# Calculated outward shift of the neighbours, defect formation energy and maximum shift of a host atom of point defects in crystals that contain tantalum

Below are 10 point defects in crystals that contain tantalum with their outward shift of the neighbours, defect formation energy and maximum shift of a host atom, as calculated using MACE 0.3.16 with MACE-MPA-0.

```
crystal      crystal structure                                               defect  mean outward shift of neighbours (Å)  defect formation energy (eV)  max. shift of a host atom (Å)
Y2TaNbO8                    C2                  Ta-on-Nb antisite, cell of 48 atoms                                −0.006                        −0.953                           0.05
TaNbC2                    R-3m                  Ta-on-Nb antisite, cell of 28 atoms                                −0.022                        −0.192                           0.02
Ta2NbWC4                  P3m1    Nb-on-Ta antisite (site 1 of 2), cell of 32 atoms                                 0.020                         0.237                           0.03
ZrTa4C5                   C2/m  C vacancy (next to 5 Ta and 1 Zr), cell of 29 atoms                                 0.060                         0.651                           0.08
Ta3B4                     Immm            B vacancy (9-fold site), cell of 34 atoms                                 0.031                         1.872                           0.05
Ti3Ta3Al2C4               P3m1            C vacancy (site 2 of 4), cell of 47 atoms                                 0.030                         2.294                           0.04
HfTaCN                     R3m                          N vacancy, cell of 27 atoms                                 0.017                         2.701                           0.03
ScTaO4                    P2/c  O vacancy (next to 2 Sc and 1 Ta), cell of 23 atoms                                 0.126                         6.473                           0.15
Ba2ScTaO6               P4/mmm                         Ba vacancy, cell of 29 atoms                                 0.064                         7.368                           0.15
Ba3MgTaNbO9               P3m1           Ba vacancy (site 3 of 3), cell of 29 atoms                                 0.036                         7.750                           0.11
```

As a general tendency, a larger maximum shift of a host atom goes with a larger outward shift of the neighbours in this table. Against the tendency, the Ta-on-Nb antisite in Y2TaNbO8 shows a larger maximum shift of a host atom than the Nb-on-Ta antisite in Ta2NbWC4 (0.05 Å vs. 0.03 Å), while its outward shift of the neighbours is smaller (−0.006 Å vs. 0.020 Å). Averaged over the 4 crystals that contain oxygen, the maximum shift of a host atom is 0.11 Å, against 0.04 Å for the rest. The defects are neutral, and their energies are for atoms exchanged with the pure elements.